The product of resistivity and mean free path and Drude plasma energy of 12 crystals with the fcc structure were computed with LDA (VWN). FLEUR MaX-R8.1 was used for all runs, and the table shows the results. Before these calculations, the structures had been relaxed with PBEsol.

| crystal | resistivity × mean free path (×10⁻¹⁶ Ω m²) | Drude plasma energy (eV) |
|---|---|---|
| Y | 10.23 | 4.438 |
| Li | 9.45 | 6.559 |
| Ag | 8.36 | 9.202 |
| La | 6.97 | 6.037 |
| Cu | 6.51 | 9.142 |
| Co | 4.46 | 7.388 |
| Pd | 4.03 | 7.499 |
| Ni | 3.84 | 7.184 |
| Ir | 3.66 | 10.767 |
| Pt | 3.45 | 8.908 |
| Tc | 3.41 | 10.685 |
| Rh | 3.23 | 10.223 |

Of all crystals in the table, Y has the largest product of resistivity and mean free path and Rh the smallest. The product of resistivity and mean free path and the Drude plasma energy tend to move in opposite directions. A larger product of resistivity and mean free path usually comes with a lower Drude plasma energy. Ag and Ni go against this. Ag has a larger product of resistivity and mean free path (8.36 ×10⁻¹⁶ Ω m² against 3.84 ×10⁻¹⁶ Ω m²), yet its Drude plasma energy is higher (9.202 eV against 7.184 eV).